## Calculated distance to the site's neighbours and substitution energy for point defects in crystals that contain phosphorus

The table below lists 15 point defects in crystals that contain phosphorus with their distance to the site's neighbours and substitution energy. All values were calculated with LDA in GPAW 26.7.0.

| crystal | crystal structure | defect | mean distance to neighbours (Å) | substitution energy (eV) |
|---|---|---|---|---|
| Al4GaP5 | I-4 | Si-doped, cell of 30 atoms | 2.4024 | 2.7 |
| Al4AsP3 | Amm2 | Pb-doped, cell of 32 atoms | 2.6500 | 2.3 |
| Y4P2S3 | P-6m2 | I-doped, cell of 27 atoms | 2.8945 | 2.0 |
| Al3As2P | Imm2 | Te-doped, cell of 30 atoms | 2.6643 | 1.3 |
| AlIn2AsP2 | P3m1 | Si-doped, cell of 24 atoms | 2.5150 | 1.3 |
| GaP | R3m | Cd-doped, +1.6% biaxial strain in the (111) plane, cell of 32 atoms | 2.4907 | 1.2 |
| AlB3As2P2 | R3m | Se-doped, cell of 32 atoms | 2.1578 | 1.2 |
| Ta2Nb2AsP3 | C2 | W-doped, cell of 32 atoms | 2.5019 | 1.1 |
| ZnSnP2 | I-42d | Au-doped, cell of 32 atoms | 2.3872 | 1.0 |
| Hf3Si3P8 | Imm2 | Ta-doped, cell of 28 atoms | 2.4971 | 0.8 |
| Ga5BP6 | P3m1 | S-doped, cell of 36 atoms | 2.3922 | 0.2 |
| Al2AsP | P-4m2 | Se-doped, cell of 32 atoms | 2.5160 | 0.2 |
| NbP | I4_1md | Hf-doped, cell of 36 atoms | 2.5480 | -0.1 |
| Al5AsP4 | R3m | S-doped, cell of 40 atoms | 2.4104 | -0.4 |
| Mg2SnPCl3 | P4/mmm | S-doped, cell of 28 atoms | 2.7342 | -0.5 |

Knowing the distance to the site's neighbours of a crystal here does not tell you much about its substitution energy. Si-doped Al4GaP5 and S-doped Al5AsP4 have nearly the same distance to the site's neighbours (2.4024 Å and 2.4104 Å), but clearly different values of the substitution energy: 2.7 eV and -0.4 eV. The defect energies are for neutral defects, with atoms exchanged with the pure elements.